Using PET-OMat-S in UPET 0.3.1, I worked out the elastic constant C11, minimum optical phonon frequency and density for 9 crystals of four elements, and these calculated values make up the table below.

```
crystal     structure  C11 (GPa)  min. optical phonon at Γ (cm⁻¹)  density (g/cm³)
Li2Cr3SeO8       R-3m        199                            167.3             4.13
CaMgSi2Ge2        R3m        113                             86.9             3.39
NiIrRuGe         P4mm        273                             80.4            13.15
LaScCrGa6       F-43m        166                             77.9             6.35
MgZr4AlC2       P-6m2        208                             49.4             5.02
KCuMoN2         P-4m2        143                             45.1             4.53
AlIn6As2N5        R3m        119                             22.9             6.04
La2MnCoO6       Fm-3m        243                           −207.2             6.79
Ba2InPO6       P4/mmm        201                           −630.3             6.21
```

The density is highest for NiIrRuGe, at 13.15 g/cm³, and lowest for CaMgSi2Ge2, at 3.39 g/cm³. Crystals whose density is higher mostly turn out to have a higher elastic constant C11 as well. LaScCrGa6 goes against this. Its density is higher than that of MgZr4AlC2 (6.35 g/cm³ against 5.02 g/cm³), yet its elastic constant C11 is lower (166 GPa against 208 GPa). A further exception is found with AlIn6As2N5 and Li2Cr3SeO8. Here AlIn6As2N5 has the higher density (6.04 g/cm³ against 4.13 g/cm³), yet its elastic constant C11 is lower than that of Li2Cr3SeO8 (119 GPa against 199 GPa). In the table above, a negative phonon frequency is used to denote an imaginary frequency, which indicates that the structure is not stable in this form.